### Calculated mean nearest-neighbour distance, elastic constant C11 and elastic constant C44 for crystals that contain nitrogen

The table lists mean nearest-neighbour distance, elastic constant C11 and elastic constant C44 for 19 crystals that contain nitrogen. All values were calculated with PET-MAD-S 1.6 in UPET.

```
crystal      structure  mean nearest-neighbour distance (Å)  C11 (GPa)  C44 (GPa)
BN            wurtzite                                 1.56        914      316.3
TiAlCN             R3m                                 2.08        562      167.5
Ta2Nb3N5         P-6m2                                 2.22        535      210.6
NbVN2              P-6                                 1.96        525      182.7
HfNb3N4          P-6m2                                 2.21        498      169.5
LiTa2InN4        I-4m2                                 2.17        496      104.8
Ta2NbN3            P-6                                 2.07        475      181.5
TiNbN2          P4/nmm                                 2.12        435       82.7
Ti4NbN5           R-3m                                 2.12        432      185.9
ZrTi4N5         I4/mmm                                 2.10        428      113.4
ZrHfN2          P4/mmm                                 2.28        378       91.8
Zr3HfN4         P4/mmm                                 2.26        378       97.7
ZrCdN2            P3m1                                 2.19        306       14.0
ThBrN           P4/nmm                                 2.67        161       30.7
SrZnNF          P4/nmm                                 2.27        140       15.4
GeSn5N8            I-4                                 1.97        140       82.4
ScAlIn4As5N       P3m1                                 2.45         94        5.7
Hg2NF              R3m                                 2.24         75        1.4
Li2GeN2         I4/mmm                                 1.84         68        5.7
```

The elastic constant C44 of BN is the highest here, at 316.3 GPa. That of Hg2NF is the lowest, at 1.4 GPa. Where the elastic constant C11 is higher, the elastic constant C44 is mostly higher too. Exceptions exist. Take TiAlCN: its elastic constant C11, 562 GPa, is higher than that of Ti4NbN5, 432 GPa. Yet its elastic constant C44, 167.5 GPa, is lower than that of Ti4NbN5, 185.9 GPa. Compare also ZrCdN2 and GeSn5N8. ZrCdN2 has the higher elastic constant C11: 306 GPa, while GeSn5N8 has 140 GPa. Its elastic constant C44 is nevertheless lower: 14.0 GPa, while GeSn5N8 has 82.4 GPa.